PBE calculations in VASP 6.6.1 supply the density and volume per atom for the 19 crystals of space group P4/mmm that contain carbon of this table. No calculation is needed for the mean atomic mass, which the formula fixes.

| crystal | density (g/cm³) | mean atomic mass (u) | volume per atom (Å³) |
|---|---|---|---|
| Si4C | 2.4 | 24.9 | 17.39 |
| TiC2 | 2.5 | 24.0 | 16.11 |
| Al2Si2C | 2.5 | 24.4 | 16.18 |
| C3N | 2.5 | 12.5 | 8.16 |
| Y2MgC2 | 3.1 | 45.2 | 24.23 |
| SiGe2C2 | 4.0 | 39.5 | 16.47 |
| MnSi4C | 4.0 | 29.9 | 12.28 |
| LiRhH2C | 4.3 | 24.8 | 9.59 |
| LiPdC4 | 4.4 | 26.9 | 10.09 |
| Al2RuCN2 | 5.4 | 32.5 | 10.00 |
| CdC3 | 5.6 | 37.1 | 11.09 |
| Zr5TiC6 | 6.3 | 48.0 | 12.64 |
| LiLuC | 6.5 | 64.6 | 16.47 |
| SbC | 7.2 | 66.9 | 15.46 |
| NdCdC | 7.2 | 89.6 | 20.56 |
| Er3RuC | 8.1 | 123.0 | 25.16 |
| TaAgC | 9.6 | 100.3 | 17.36 |
| Ru2C | 10.1 | 71.4 | 11.69 |
| Hf2BeCN2 | 10.3 | 67.7 | 10.91 |

A higher density mostly goes with a higher mean atomic mass. LiPdC4 has a higher density than Y2MgC2 (4.4 g/cm³ against 3.1 g/cm³). Its mean atomic mass, at 26.9 u, is nevertheless lower than the 45.2 u of Y2MgC2. Y2MgC2 is less dense than LiPdC4 although its atoms are heavier. The reason is the larger volume per atom, 24.23 Å³ against 10.09 Å³, since density is the mean atomic mass divided by the volume per atom. A further exception: Hf2BeCN2 has a higher density than Er3RuC (10.3 g/cm³ against 8.1 g/cm³), while the mean atomic mass of Hf2BeCN2 (67.7 u) is lower than that of Er3RuC (123.0 u). Despite heavier atoms, Er3RuC has the lower density of the two. Its atoms take up more room, 25.16 Å³ per atom compared with 10.91 Å³ for Hf2BeCN2, and density is mean atomic mass over volume per atom. For the 4 crystals that contain silicon, the mean density comes to 3.2 g/cm³. For the others it comes to 6.2 g/cm³. At 10.3 g/cm³, the density of Hf2BeCN2 is the highest in the table. That of Si4C, at 2.4 g/cm³, is the lowest.

These calculations say nothing about whether every crystal listed can be made, and some are known only on paper.